What follows is a table of 8 films that contain arsenic with their ionisation energy, electron affinity and minimum direct gap. None of the values is measured. All were calculated at the LDA level using CP2K. For the structures themselves we relied on a previous relaxation with PBEsol.

```
crystal             crystal structure                    film  ionisation energy (eV)  electron affinity (eV)  minimum direct gap (eV)
GaIn2As3(11-20)                  P3m1                   8.4 Å                     5.0                     4.1                      0.9
AlIn2Sb2As(11-20)                P3m1                   6.6 Å                     5.0                     4.8                      0.4
Ga3In2As5(11-20)                  R3m                   6.2 Å                     5.1                     4.8                      0.6
Ga2In3As2P3(11-20)                R3m                   8.2 Å                     5.2                     4.1                      1.2
Al7As5P2(110)                       –  14 Å, P at the surface                     5.5                     4.7                      1.3
Ga3AlAs4(11-20)                   R3m                   8.0 Å                     5.1                     4.2                      1.4
AlGa3As3P(11-20)                  R3m                   6.0 Å                     5.3                     5.0                      0.4
AlGa2As2P(11-20)                 P3m1                   5.9 Å                     5.3                     5.1                      0.5
```

There is an inverse tendency here: a larger electron affinity usually comes with a smaller minimum direct gap. The tendency does not always hold. For Al7As5P2(110) the electron affinity is 4.7 eV, for GaIn2As3(11-20) it is 4.1 eV. The minimum direct gap of Al7As5P2(110) is 1.3 eV, which is larger than the 0.9 eV of GaIn2As3(11-20). Averaged over the 5 crystals that contain aluminium, the electron affinity comes to 4.8 eV. For the remaining crystals the mean is 4.3 eV.